### Calculated volume per atom and band gap of crystals that contain gallium

The following table gives volume per atom and band gap for 10 crystals that contain gallium. Each value is a calculated one. The method is PBE+D4, and the program is VASP.

| crystal | volume per atom (Å³) | band gap (eV) |
|---|---|---|
| Ga2AsP (P-4m2) | 21.32 | 1.11 |
| GaSe (R3m) | 24.05 | 0.77 |
| GaSe (NiAs type) | 20.43 | 0.00 |
| GaCuTeSe (P4/mmm) | 20.01 | 0.00 |
| GaAlAs2 (Pmc2_1) | 22.76 | 1.06 |
| AlGaIn2S6 (P-6m2) | 20.72 | 0.38 |
| GaS (P6_3/mmc) | 21.19 | 1.50 |
| Ga3InN4 (P3m1) | 12.43 | 0.68 |
| Ga2SiTe (P3m1) | 25.32 | 0.00 |
| Al2Ga2AsP3 (Fmm2) | 20.75 | 1.40 |

A mean band gap of 1.19 eV holds for the 3 crystals that contain arsenic. The other crystals have a mean band gap of 0.48 eV. Knowing the band gap of a crystal here says little about its volume per atom.

Band gaps from PBE+D4 are typically below the measured values.